Crystals of three elements: computed maximum atomic spin moments

The table below covers 10 crystals of three elements. Its columns give the maximum atomic spin moments. None of these values was measured. They come from PBEsol calculations in SIESTA 5.4.2. The mean atomic mass is listed for comparison. It is worked out from the formula alone.

```
crystal           max. spin moment of an atom (μB)  mean atomic mass (u)
Rb2MnTe2 (Ibam)                                4.3                  96.2
MnCoF6 (R-3)                                   2.7                  28.5
FeCo2Pd (P2_1/m)                               2.7                  70.0
MnZnBe4 (F-43m)                                2.5                  26.1
MnFeNi2 (Imm2)                                 2.2                  57.0
NbCrN2 (R-3m)                                  2.1                  43.2
FeCu2Mo (Pmmm)                                 2.1                  69.7
Co3Ni2Cu3 (P2/m)                               1.7                  60.6
VMnO3 (R3c)                                    1.3                  30.8
Co3SnC (Pm-3m)                                 0.4                  61.5
```

Of all crystals here, Rb2MnTe2 has the largest maximum atomic spin moment: 4.3 μB. Co3SnC has the smallest maximum atomic spin moment: 0.4 μB. In this table, the maximum atomic spin moment and the mean atomic mass show no clear relation.